Table of films with (111) faces with computed work function and density of states near the Fermi level

The table below lists work function and density of states near the Fermi level for 9 films with (111) faces, all calculated with MS2 in GPAW 26.7.0. The geometries come from an earlier relaxation with PBE.

```
crystal       crystal structure                     film  work function (eV)  DOS within 0.2 eV of the Fermi level (states/eV per atom)
Ti2H3Br(111)                  –  10 Å, Br at the surface               3.369                                                      0.410
AuMo6(111)                    –  13 Å, Au at the surface               4.737                                                      0.663
Co(111)                       –   8 Å, Co at the surface               4.932                                                      0.846
Al2Pd(111)         antifluorite                   17.2 Å               4.146                                                      0.385
Pd(111)                     fcc                   13.7 Å               5.273                                                      2.086
PtSn2(111)             fluorite                   15.1 Å               4.223                                                      0.464
CoRh(111)                     –   8 Å, Rh at the surface               5.190                                                      0.897
TiH2(111)                     –   10 Å, H at the surface               3.988                                                      0.594
Mo(111)                       –  13 Å, Mo at the surface               4.051                                                      0.811
```

The work function and the density of states near the Fermi level tend to go up together: where the work function is larger, the density of states near the Fermi level is mostly higher as well. Look at Al2Pd(111) and TiH2(111) to see that the rule is not strict: Al2Pd(111) has a larger work function (4.146 eV against 3.988 eV), but a lower density of states near the Fermi level (0.385 states/eV per atom against 0.594 states/eV per atom). The highest density of states near the Fermi level in the table belongs to Pd(111) (2.086 states/eV per atom), the lowest to Al2Pd(111) (0.385 states/eV per atom).